## Elastic constant C44, transverse speed of sound and bulk modulus for crystals of two elements

This table holds elastic constant C44, transverse speed of sound and bulk modulus of 9 crystals of two elements, all worked out by calculation in VASP 6.6.1 with AM05.

```
crystal              C44 (GPa)  transverse speed of sound (km/s)  bulk modulus (GPa)
In2Pd (P4/mmm)           16.02                              1.59               79.04
InAu2 (I4/mmm)           23.57                              1.12              110.94
In2Ir (P4/mmm)           34.97                              2.02              111.94
NaCu2 (cubic Laves)      40.01                              2.59               66.75
NiAu3 (Cu3Au type)       48.76                              1.37              182.87
LaN (rock salt)          69.94                              3.12              127.68
NaPt2 (cubic Laves)      93.57                              2.43              140.16
NiPt3 (Cu3Au type)      127.85                              2.31              273.45
MnPt3 (Cu3Au type)      140.57                              2.46              255.31
```

Crystals with a higher elastic constant C44 mostly have a higher bulk modulus as well. NaCu2 goes against this. Its elastic constant C44 is higher than that of InAu2 (40.01 GPa against 23.57 GPa), yet its bulk modulus is lower (66.75 GPa against 110.94 GPa). The 3 crystals that contain platinum have a mean bulk modulus of 222.97 GPa. The others average 113.20 GPa. The bulk modulus ranges from 66.75 GPa for NaCu2 to 273.45 GPa for NiPt3.